Computed Poisson's ratio, lattice parameter a, heat capacity at 300 K and Grüneisen parameter for crystals with the Heusler structure

Listed here are 11 crystals with the Heusler structure together with their Poisson's ratio, lattice parameter a, heat capacity at 300 K and Grüneisen parameter, which were computed with PBEsol using VASP.

```
crystal	Poisson's ratio	a (Å)	isobaric heat capacity at 300 K (J/(K·mol of atoms))	Grüneisen parameter at 300 K
TaGaCu2	0.4248	6.026	24.85	2.25
TiNbMo2	0.3887	6.320	24.25	1.71
YInAu2	0.3850	6.882	25.54	2.43
TiNbRu2	0.3646	6.187	24.39	2.07
LuInPd2	0.3571	6.619	25.44	2.38
YScCu2	0.3295	6.648	25.08	1.58
VInFe2	0.3186	5.886	23.57	2.08
LiCu2Ge	0.3081	5.810	23.62	2.11
ScAlCu2	0.3045	6.133	23.93	1.81
NbAlFe2	0.2528	5.848	22.09	1.58
Li2MgIn	0.2141	6.628	23.43	1.52
```

Of all the crystals in the table, TaGaCu2 shows the highest Poisson's ratio (0.4248) and Li2MgIn the lowest (0.2141). The Poisson's ratio and the heat capacity at 300 K tend to rise together: where the Poisson's ratio is higher, the heat capacity at 300 K is mostly higher too. TiNbMo2 and LuInPd2 go against this: TiNbMo2 has the higher Poisson's ratio of the two (0.3887 against 0.3571), yet its heat capacity at 300 K is lower (24.25 J/(K·mol of atoms) against 25.44 J/(K·mol of atoms)).